The following table contains calculated minimum direct gap and volume per atom for 9 crystals of two elements. The calculations were done with AM05 in SIESTA. The mean atomic mass in the table is not a result of the calculations but follows directly from the chemical formula.

| crystal | structure | minimum direct gap (eV) | volume per atom (Å³) | mean atomic mass (u) |
|---|---|---|---|---|
| ZnS | P6_3mc | 2.5 | 19.226 | 49 |
| Cs2O | R-3m | 1.4 | 35.713 | 94 |
| SrBr2 | rutile | 4.8 | 39.475 | 82 |
| SrH2 | fluorite | 2.8 | 16.650 | 30 |
| SiGe | wurtzite | 0.4 | 21.666 | 50 |
| ZnO2 | Pa-3 | 2.4 | 9.676 | 32 |
| Si5Ge7 | Cm | 0.4 | 21.929 | 54 |
| GeO2 | Pbcn | 1.3 | 9.458 | 35 |
| GaP | R-3m | 1.2 | 20.665 | 50 |

SrBr2 has the largest volume per atom in the table, at 39.475 Å³, while the smallest volume per atom, 9.458 Å³, belongs to GeO2. Crystals with a higher mean atomic mass tend to have a larger volume per atom as well, although the trend is not without exceptions. This does not hold for GeO2 and SrH2. Although the mean atomic mass of GeO2 is higher (35 u compared with 30 u), its volume per atom of 9.458 Å³ is smaller than the 16.650 Å³ of SrH2.